Table of volume per atom and density for crystals of space group P6_3/mmc

Calculations with r2SCAN in the unnamed plane-wave code gave the volume per atom and density of the 8 crystals of space group P6_3/mmc listed here. The mean atomic mass came from the formula alone and needed no calculation.

| crystal | volume per atom (Å³) | density (g/cm³) | mean atomic mass (u) |
|---|---|---|---|
| Ir | 14.2 | 22.432 | 192 |
| Zn2W | 14.8 | 11.732 | 105 |
| Bi | 31.3 | 11.096 | 209 |
| Nb | 21.4 | 7.203 | 93 |
| Te | 36.6 | 5.789 | 128 |
| BeTe | 28.6 | 3.959 | 68 |
| KCl | 38.6 | 1.605 | 37 |
| Na | 37.2 | 1.027 | 23 |

Crystals with a higher density tended to have a smaller volume per atom. Compared with Nb, Bi had a higher density, 11.096 g/cm³ against 7.203 g/cm³, but a larger volume per atom, 31.3 Å³ against 21.4 Å³, contrary to the tendency.

Despite taking up more room per atom, Bi was denser than Nb. Its atoms weighed 209 u on average, against 93 u for Nb, and this explained the result. Of the crystals listed, KCl had the largest volume per atom, 38.6 Å³, and Ir had the smallest volume per atom, 14.2 Å³.